# Calculated elastic constant C33, bulk modulus, mean nearest-neighbour distance and Young's modulus for crystals of space group P-3m1 that contain oxygen

The elastic constant C33, bulk modulus, mean nearest-neighbour distance and Young's modulus shown here were calculated for 11 crystals of space group P-3m1 that contain oxygen with MACE 0.3.16 at the MACE-MPA-0 level.

```
crystal     C33 (GPa)  bulk modulus (GPa)  mean nearest-neighbour distance (Å)  Young's modulus (GPa)
BaSr2Hf3O9      275.0               162.1                                 2.24                    242
Ba3ZrTi2O9      284.5               157.2                                 2.19                    233
Ba3Zr2HfO9      259.7               152.6                                 2.29                    224
ScGa3O6         258.7               173.6                                 1.98                    198
AlGa3Cu4O8      420.4               142.6                                 1.90                    154
LaTiAl2O6       242.0               153.2                                 1.94                    149
SrTiAl2O6       305.9               146.1                                 1.91                    143
Y2SeO2          180.4                91.0                                 2.43                    138
Ba3Nb2PbO9      128.8                94.0                                 2.20                    116
Y2PTe2O         124.2                74.9                                 2.66                     86
CdCu2GeO4       278.0                99.2                                 1.91                     74
```

In general, the mean nearest-neighbour distance decreases as the elastic constant C33 increases, though not in every case. BaSr2Hf3O9 and LaTiAl2O6 go against this. BaSr2Hf3O9 has the higher elastic constant C33 (275.0 GPa against 242.0 GPa), yet its mean nearest-neighbour distance, 2.24 Å, is larger than that of LaTiAl2O6, 1.94 Å. No crystal in the table exceeds the mean nearest-neighbour distance of Y2PTe2O, 2.66 Å, and none falls below that of AlGa3Cu4O8, 1.90 Å.

Not every crystal here is known to exist outside calculations, and this kind of calculation does not show which ones can be made.